### Results for crystals of space group F222 that contain aluminium: lattice parameter c and lattice parameter b

Listed below are the lattice parameter c and lattice parameter b of 6 crystals of space group F222 that contain aluminium, as calculated with MACE-MPA-0 in MACE.

| crystal | c (Å) | b (Å) |
|---|---|---|
| TiAl4W | 9.1051 | 8.25 |
| TiAl4Mo | 9.1799 | 8.28 |
| NbAl4Mo | 9.2394 | 8.30 |
| TiNbAl4 | 9.2959 | 8.40 |
| HfVAl2Sb2 | 9.4265 | 9.10 |
| ScVAl2Sb2 | 9.5293 | 9.15 |

- Here the lattice parameter b and the lattice parameter c put the crystals in the very same order.
- The 3 crystals that contain titanium have a mean lattice parameter c of 9.1936 Å, while the others average 9.3984 Å.
- ScVAl2Sb2 has the largest lattice parameter c of all entries (9.5293 Å), while TiAl4W has the smallest (9.1051 Å).